**Crystals that contain sulfur: mean nearest-neighbour distance, minimum optical phonon frequency and maximum zone-centre phonon frequency without LO shift**

Calculated mean nearest-neighbour distance, minimum optical phonon frequency and maximum zone-centre phonon frequency without LO shift of 9 crystals that contain sulfur. Method PET-OMAD-S, program UPET.

| crystal | structure | mean nearest-neighbour distance (Å) | min. optical phonon at Γ (cm⁻¹) | max. phonon at Γ, no LO shift (cm⁻¹) |
|---|---|---|---|---|
| CsW2S6 | Fd-3m | 2.5121 | -156 | 466.35 |
| CuInS2 | R-3m | 2.2300 | 72 | 425.87 |
| RbNbS3 | Amm2 | 2.5025 | 83 | 405.67 |
| MgHgS2 | Cm | 2.4758 | 22 | 346.79 |
| Zn3SeS2 | P3m1 | 2.3424 | 52 | 328.69 |
| ZnCd2S3 | P3m1 | 2.4197 | 38 | 323.39 |
| KScTeS | Pmm2 | 2.6791 | 28 | 314.53 |
| TlCu2S2 | I4/mmm | 2.5063 | 34 | 285.92 |
| Hg3SeS2 | P-3m1 | 2.7451 | -92 | 215.45 |

Of all entries, Hg3SeS2 has the largest mean nearest-neighbour distance and CuInS2 the smallest mean nearest-neighbour distance, with 2.7451 Å and 2.2300 Å. Where mean nearest-neighbour distance is larger, minimum optical phonon frequency is mostly lower. An exception is RbNbS3: its mean nearest-neighbour distance is larger than that of Zn3SeS2 (2.5025 Å against 2.3424 Å), yet its minimum optical phonon frequency is higher (83 cm⁻¹ against 52 cm⁻¹). Mean nearest-neighbour distance hardly separates CsW2S6 and RbNbS3 (2.5121 Å, 2.5025 Å), but minimum optical phonon frequency does (-156 cm⁻¹, 83 cm⁻¹).

Any negative frequency in the table represents an imaginary phonon mode, meaning that the structure cannot be stable in this form.